### Calculated transverse speed of sound, Young's modulus and volume per atom of crystals that contain antimony

Calculations with PBEsol in the unnamed plane-wave code give the transverse speed of sound, Young's modulus and volume per atom of the 16 crystals that contain antimony collected in the table. Note the difference in kind: the mean atomic mass comes from the formula, not from the calculations.

| crystal | transverse speed of sound (km/s) | mean atomic mass (u) | Young's modulus (GPa) | volume per atom (Å³) |
|---|---|---|---|---|
| Ti4Co4SbAs3 (P-43m) | 3.569 | 64 | 235.5 | 14.74 |
| Al3GaInSb5 (R3m) | 2.385 | 87 | 69.8 | 30.10 |
| Ga6Sb2AsP3 (Pm) | 2.904 | 69 | 104.3 | 23.10 |
| Ga4In3Sb7 (R3m) | 2.076 | 105 | 62.0 | 31.18 |
| AgSb2 (P2_1/c) | 1.602 | 117 | 46.7 | 28.72 |
| PtSbAs (P2_13) | 2.647 | 131 | 191.4 | 20.09 |
| Al3SbAsP (Pmm2) | 3.221 | 51 | 94.3 | 23.91 |
| AlGa2Cd3Sb3Te3 (Cm) | 1.960 | 104 | 55.4 | 31.24 |
| Ti4Co4Sb3As (P-43m) | 3.354 | 72 | 217.2 | 15.86 |
| Al3Ga2InSb4P2 (C2) | 2.637 | 74 | 81.5 | 26.57 |
| RhSb3 (Im-3) | 2.679 | 117 | 142.6 | 24.72 |
| Zn2Ge2SbP3 (C2) | 3.036 | 61 | 109.1 | 21.54 |
| TaSbO5 (Cmmm) | 3.389 | 55 | 148.6 | 18.52 |
| AlGaInSb3 (P6_3mc) | 2.161 | 96 | 62.2 | 30.76 |
| Ba2GaSbO6 (P4/mmm) | 3.674 | 56 | 234.8 | 13.17 |
| Al5Ga3Sb4As4 (Cm) | 2.596 | 71 | 76.4 | 26.32 |

On the whole, the volume per atom is smaller where the Young's modulus is higher, though the tendency is not without exceptions. An exception is Ga4In3Sb7: its Young's modulus is higher than that of AgSb2 (62.0 GPa against 46.7 GPa), yet its volume per atom is larger (31.18 Å³ against 28.72 Å³). The 6 crystals that contain aluminium have a mean Young's modulus of 73.3 GPa, the others one of 149.2 GPa.